For 10 crystals of two elements I calculated the effective hole mass and static permittivity with r2SCAN, using the unnamed code, and the following table sets out the results. The mean atomic mass is taken from the formula, so it is not a calculated result like the rest of the table.

```
crystal     structure  hole mass (mₑ)  static relative permittivity  mean atomic mass (u)
BP        zinc blende           0.265                             9                 20.89
BaSe        rock salt           0.528                            12                108.15
SiC            P6_3mc           0.599                            10                 20.05
Li2Se    antifluorite           0.613                             8                 30.95
CaO         rock salt           0.884                            14                 28.04
CsCl        CsCl type           1.475                             7                 84.18
NaH         rock salt           1.531                             9                 12.00
La2O3            Ia-3           1.769                            17                 65.16
CsF         rock salt           1.974                             8                 75.95
ZrO2             Pbcn           2.096                            27                 41.07
```

- At one end of the range in static permittivity stands ZrO2 with 27, at the other CsCl with 7.
- A plot of static permittivity against effective hole mass for these crystals would show no clear trend.
- Of the crystals in the table, 3 contain oxygen. Their mean static permittivity is 19, against 9 for the remaining ones.